Shear modulus and c-axis phonon-limited resistivity at 300 K for a set of crystals that contain carbon

For 8 crystals that contain carbon, the table gives the shear modulus and c-axis phonon-limited resistivity at 300 K. The calculations used PBEsol as implemented in the unnamed code.

```
crystal	shear modulus (GPa)	c-axis phonon-limited resistivity at 300 K (μΩ cm)
TiVC2 (P4/mmm)	217.4	20.52
HfTiC2 (P4/nmm)	184.2	17.99
Hf2TiCN2 (P3m1)	182.1	20.87
VMoC (P3m1)	154.6	9.26
NbC (NiAs type)	144.8	19.00
Ti3GaC2 (P6_3/mmc)	135.2	67.63
TaVC2 (R3m)	71.8	40.34
Y2C (R-3m)	27.3	104.90
```

The shear modulus tends to fall as the c-axis phonon-limited resistivity at 300 K rises. The tendency does not hold for TiVC2 and VMoC. Although the c-axis phonon-limited resistivity at 300 K of TiVC2 is higher (20.52 μΩ cm against 9.26 μΩ cm), its shear modulus is higher (217.4 GPa against 154.6 GPa). A second deviation occurs for Hf2TiCN2 and NbC. Although the c-axis phonon-limited resistivity at 300 K of Hf2TiCN2 is higher (20.87 μΩ cm against 19.00 μΩ cm), its shear modulus is higher (182.1 GPa against 144.8 GPa). The shear modulus is highest for TiVC2 and lowest for Y2C.